**Results for crystals of the CsCl type: density of states near the Fermi level, Fermi velocity and volume per atom**

Below are 8 crystals of the CsCl type with their density of states near the Fermi level, Fermi velocity and volume per atom, each calculated with LDA using GPAW.

```
crystal  DOS within 0.2 eV of the Fermi level (states/eV per atom)  mean Fermi velocity (×10⁵ m/s)  volume per atom (Å³)
CoMo                                                           2.0                           2.716                12.574
CuPd                                                           1.0                           3.126                12.632
NbCo                                                           1.7                           3.509                13.514
TiTa                                                           1.9                           4.024                16.309
HfRh                                                           0.9                           5.781                16.496
ZrPt                                                           1.0                           5.772                17.764
YAg                                                            0.7                           5.415                22.110
LuHg                                                           0.8                           4.559                22.354
```

No crystal here exceeds LuHg in volume per atom (22.354 Å³), and none falls below CoMo (12.574 Å³). The table shows a tendency for the density of states near the Fermi level to be lower when the volume per atom is larger. Against the trend, the density of states near the Fermi level of TiTa is higher than that of CuPd, 1.9 states/eV per atom against 1.0 states/eV per atom, although its volume per atom is larger, 16.309 Å³ against 12.632 Å³. A similar volume per atom does not mean a similar density of states near the Fermi level: CoMo has 12.574 Å³ and 2.0 states/eV per atom, CuPd has 12.632 Å³ and 1.0 states/eV per atom.